### The density and volume per atom of crystals of three elements

For 12 crystals of three elements I calculated the density and volume per atom with Stillinger-Weber, running the calculations in LAMMPS. The results are in the table that follows. The column for mean atomic mass needs no calculation. It follows from the formula of each crystal.

<table>
<tr><th>crystal</th><th>structure</th><th>density (g/cm³)</th><th>volume per atom (Å³)</th><th>mean atomic mass (u)</th></tr>
<tr><td>Hg6Se5S</td><td>Cm</td><td>8.172</td><td>27.609</td><td>135.87</td></tr>
<tr><td>HgZnTe2</td><td>P3m1</td><td>7.006</td><td>30.882</td><td>130.29</td></tr>
<tr><td>HgCdSe2</td><td>P6_3mc</td><td>7.004</td><td>27.913</td><td>117.74</td></tr>
<tr><td>Cd4TeSe3</td><td>Pmm2</td><td>5.796</td><td>29.159</td><td>101.77</td></tr>
<tr><td>ZnCdTe2</td><td>Pmn2_1</td><td>5.792</td><td>31.032</td><td>108.25</td></tr>
<tr><td>Cd5Te4S</td><td>R3m</td><td>5.732</td><td>31.998</td><td>110.45</td></tr>
<tr><td>Zn3CdTe4</td><td>Pmm2</td><td>5.723</td><td>29.702</td><td>102.37</td></tr>
<tr><td>Zn2CdSe3</td><td>P3m1</td><td>5.468</td><td>24.301</td><td>80.01</td></tr>
<tr><td>Zn2TeSe</td><td>Cm</td><td>5.462</td><td>25.639</td><td>84.33</td></tr>
<tr><td>Cd3SeS2</td><td>P31m</td><td>5.162</td><td>25.755</td><td>80.05</td></tr>
<tr><td>Zn3TeS2</td><td>I-4m2</td><td>4.706</td><td>22.811</td><td>64.64</td></tr>
<tr><td>Zn5Cd2S7</td><td>R3m</td><td>4.357</td><td>21.129</td><td>55.44</td></tr>
</table>

The density ranges from 4.357 g/cm³ for Zn5Cd2S7 to 8.172 g/cm³ for Hg6Se5S. Crystals with a higher mean atomic mass mostly have a higher density as well. The tendency does not hold for Cd5Te4S and Cd4TeSe3. The mean atomic mass of Cd5Te4S is 110.45 u and that of Cd4TeSe3 is 101.77 u, but the density of Cd5Te4S, 5.732 g/cm³, is lower than the 5.796 g/cm³ of Cd4TeSe3. If I take the 3 crystals that contain mercury, their densities average 7.394 g/cm³. For the rest of the table the average is 5.355 g/cm³.